Current results on formation energy, density of states at the Fermi level and mean nearest-neighbour distance for crystals that contain copper

In this round I calculated formation energy, density of states at the Fermi level and mean nearest-neighbour distance for 7 crystals that contain copper using the unnamed code with PBE, and I list the values here.

| crystal | formation energy (eV/atom) | DOS at the Fermi level (states/eV per atom) | mean nearest-neighbour distance (Å) |
|---|---|---|---|
| ZnCdCu2O4 (Cm) | -0.730 | 0.741 | 1.995 |
| CdCuSn2O6 (R3) | -1.201 | 0.363 | 2.094 |
| FeCuSi4 (R-3m) | -0.125 | 0.314 | 2.314 |
| VNiCu (Imm2) | -0.087 | 0.711 | 2.522 |
| Ni2CuSn (Heusler) | -0.124 | 0.569 | 2.595 |
| Cu5Pt (C2/m) | -0.084 | 0.360 | 2.599 |
| CoCu5Sn2 (Pmm2) | 0.062 | 0.560 | 2.606 |

Of the crystals in the table, CoCu5Sn2 has the largest mean nearest-neighbour distance (2.606 Å) and ZnCdCu2O4 the smallest mean nearest-neighbour distance (1.995 Å). Broadly, a crystal with a larger mean nearest-neighbour distance also has a higher formation energy in these results. I note an exception in CdCuSn2O6 compared with ZnCdCu2O4: its mean nearest-neighbour distance is larger (2.094 Å versus 1.995 Å), while its formation energy is lower (-1.201 eV/atom versus -0.730 eV/atom).